## The band gap, lattice parameter b and volume per atom of crystals of space group Immm that contain germanium from calculation

The following table gives 12 crystals of space group Immm that contain germanium together with their band gap, lattice parameter b and volume per atom, as obtained from PBEsol calculations run in the unnamed code.

\begin{tabular}{lrrr}
\hline
crystal & band gap (eV) & b (Å) & volume per atom (Å³) \\
\hline
Si3GeO8 & 3.81 & 5.9914 & 8.2 \\
Hf3GeO8 & 2.25 & 6.6917 & 11.7 \\
HfGe3O8 & 1.59 & 6.3518 & 10.3 \\
ZrTiGe2O8 & 1.42 & 6.4606 & 10.5 \\
Zr4GeO10 & 1.25 & 5.0189 & 10.5 \\
Ge3SnO8 & 1.20 & 6.3470 & 10.1 \\
GeSn3O8 & 0.92 & 6.6270 & 11.5 \\
LiGe & 0.00 & 5.3572 & 18.8 \\
V3GeS8 & 0.00 & 7.8374 & 17.8 \\
Y2Ni2Ge & 0.00 & 5.2147 & 17.7 \\
Mn3Fe6Si2Ge & 0.00 & 5.5643 & 10.7 \\
Ge3SeS2 & 0.00 & 5.4211 & 19.8 \\
\hline
\end{tabular}

Taking the mean band gap of the 7 crystals that contain oxygen gives 1.78 eV, and the same mean for all the others gives 0.00 eV. The volume per atom runs against the band gap here. In most pairs of crystals, the one with the larger band gap has the smaller volume per atom. Look at Hf3GeO8 and Ge3SnO8 to see that the rule is not strict: Hf3GeO8 has a larger band gap (2.25 eV against 1.20 eV), but a larger volume per atom (11.7 Å³ against 10.1 Å³).